# Computed minimum direct gap, density and formation energy across crystals that contain indium

Listed are 15 crystals that contain indium together with their minimum direct gap, density and formation energy. The numbers come from calculations with SCAN, run in VASP.

| crystal | minimum direct gap (eV) | density (g/cm³) | formation energy (eV/atom) |
|---|---|---|---|
| ScInN2 (R-3m) | 3.0 | 6.508 | −1.0395 |
| InI (zinc blende) | 2.5 | 3.328 | −0.4433 |
| YInN2 (R-3m) | 2.3 | 7.086 | −0.9840 |
| AlInAsP (Pmn2_1) | 1.7 | 4.278 | −0.4850 |
| Al3GaIn4N8 (Cm) | 1.1 | 5.783 | −0.6742 |
| InBN2 (R3m) | 1.1 | 6.055 | 0.0280 |
| GaIn3P4 (P-43m) | 1.1 | 4.614 | −0.3450 |
| YScInN3 (I4mm) | 1.1 | 6.210 | −1.3379 |
| GaInAsP (Pmn2_1) | 0.8 | 5.030 | −0.3563 |
| YIn5N6 (P31m) | 0.8 | 6.479 | −0.3759 |
| AlIn5N6 (P31m) | 0.6 | 6.528 | −0.3463 |
| In5BN6 (P31m) | 0.4 | 6.903 | −0.1351 |
| Ga3InAs4 (P-4m2) | 0.4 | 5.386 | −0.3451 |
| GaIn3As3P (Pm) | 0.2 | 5.325 | −0.3196 |
| GaIn3N4 (P3m1) | 0.2 | 6.728 | −0.1697 |

At 0.0280 eV/atom, InBN2 tops the table in formation energy, while YScInN3 sits at the bottom with −1.3379 eV/atom. There is a general tendency for a larger minimum direct gap to go with a lower formation energy. Do not expect it to hold for every pair. InBN2 runs against this trend. Its minimum direct gap is larger than that of Ga3InAs4 (1.1 eV against 0.4 eV), yet its formation energy is higher (0.0280 eV/atom against −0.3451 eV/atom). If you separate out the 3 crystals that contain yttrium, their mean formation energy comes to −0.8993 eV/atom. The remaining crystals have a mean of −0.3859 eV/atom.